# Table of density of states near the Fermi level and substitution energy for point defects in crystals that contain tungsten

This step of the workflow collects the density of states near the Fermi level and substitution energy of 11 point defects in crystals that contain tungsten, each calculated with PBE+D3(BJ) using GPAW 26.7.0.

| crystal | crystal structure | defect | DOS within 0.4 eV of the Fermi level (states/eV per atom) | substitution energy (eV) |
|---|---|---|---|---|
| NbWMo2S8 | P3m1 | Sb-doped, cell of 36 atoms | 0.270 | 4.848 |
| NbW2MoS8 | P3m1 | In-doped, cell of 36 atoms | 0.286 | 4.612 |
| TaNbW2S8 | Cm | Bi-doped, cell of 24 atoms | 0.362 | 4.518 |
| Nb2W2Se7S | Pm | As-doped, cell of 24 atoms | 0.431 | 1.625 |
| ZrPdWS6 | Cm | Bi-doped, cell of 27 atoms | 0.239 | 1.059 |
| WSnSe4 | P-6m2 | Bi-doped, cell of 24 atoms | 0.342 | 0.547 |
| TaReW2Se8 | Pmm2 | Cr-doped, cell of 24 atoms | 0.363 | 0.261 |
| TiWTe2S2 | P-6m2 | As-doped, cell of 24 atoms | 0.461 | 0.213 |
| TaWS4 | P-6m2 | Br-doped, cell of 24 atoms | 0.245 | -0.091 |
| TaWSe3S | P3m1 | Cl-doped, cell of 24 atoms | 0.274 | -0.410 |
| VW2MoS8 | Pmm2 | Nb-doped, cell of 24 atoms | 0.314 | -0.551 |

There is no clear connection here between the substitution energy and the density of states near the Fermi level.